Below are 16 films that contain palladium with their mean nearest-neighbour distance and surface energy. I computed every value in the unnamed code at the PBEsol level.

```
crystal,crystal structure,film,mean nearest-neighbour distance (Å),surface energy (J/m²)
ZrPd7As2(100),I4/mmm,4.0 Å,2.5067,1.5
PdTe2(111),Pa-3,3.8 Å,2.8354,0.6
PdPt2(110),I4/mmm,3.9 Å,2.6761,2.2
ThPdSn(110),half-Heusler,9.5 Å,2.7842,1.5
NiPdSi2(010),Pmn2_1,5.4 Å,2.3282,1.9
PdSi(010),Pnma,3.5 Å,2.3252,1.6
Co2Pd4Si3(010),Amm2,15.5 Å,2.3326,2.2
NiPdGe(001),P4/nmm,6.2 Å,2.4647,1.3
PdSe2(110),Pa-3,9.0 Å,2.4293,0.7
PdGe(001),Pnma,9.3 Å,2.4837,1.4
La2CdPd2(101),P4/mbm,3.5 Å,2.7381,1.1
Rb2AgPdF6(100),I4/mmm,12.2 Å,2.1981,0.4
NiPdSi4(11-20),R-3m,7.9 Å,2.3578,1.1
ZnPdRuPb(110),P4mm,4.6 Å,2.5643,0.9
TiPdSi(110),half-Heusler,8.2 Å,2.4494,2.2
Hf2Pd(100),I4/mmm,8.2 Å,2.7766,2.3
```

The mean nearest-neighbour distance and the surface energy appear unrelated in this set of crystals.